**Crystals of space group P2_1/c that contain oxygen: formation energy, band gap on the k-point mesh, volume per atom and maximum atomic spin moment**

Here we collect calculated formation energy, band gap on the k-point mesh, volume per atom and maximum atomic spin moment for 12 crystals of space group P2_1/c that contain oxygen. The calculations used PBE+U and were run in VASP. A gap below 0.1 eV counts as zero.

```
crystal    formation energy (eV/atom)  gap on the k-point mesh (eV)  volume per atom (Å³)  max. spin moment of an atom (μB)
Rb3VO3                          -1.84                          0.79                 21.70                               1.8
CoAuAsO4                        -1.25                          1.20                 17.04                               2.7
Fe4Bi2O9                        -1.68                          2.61                 14.23                               4.3
La2CoIrO6                       -2.59                          0.00                 12.82                               2.7
Sr2ScVO6                        -3.23                          1.60                 12.61                               0.0
VCr2P2O8                        -2.50                          2.47                 12.53                               3.8
Gd2ZnPtO6                       -2.60                          1.68                 12.28                               6.8
Fe2NiP2O8                       -2.25                          3.71                 11.78                               3.8
Ca2NiB2O6                       -2.87                          4.08                 11.68                               1.8
V2P2O7                          -2.60                          3.17                 11.60                               2.7
LiV3O2F6                        -3.06                          1.57                 11.40                               1.9
Lu2MnCoO6                       -2.91                          1.46                 10.81                               3.2
```

CoAuAsO4 has the highest formation energy in the table (-1.25 eV/atom), and Sr2ScVO6 the lowest (-3.23 eV/atom). Crystals with a larger volume per atom mostly have a higher formation energy as well, though this is a tendency and not a strict rule. The trend does not hold for Sr2ScVO6 and V2P2O7. The volume per atom is 12.61 Å³ for Sr2ScVO6 and 11.60 Å³ for V2P2O7, while the formation energy is -3.23 eV/atom and -2.60 eV/atom respectively, so the formation energy of Sr2ScVO6 is lower. Keep in mind that these calculations say nothing about whether each crystal can be made. Some of them are known only from calculations.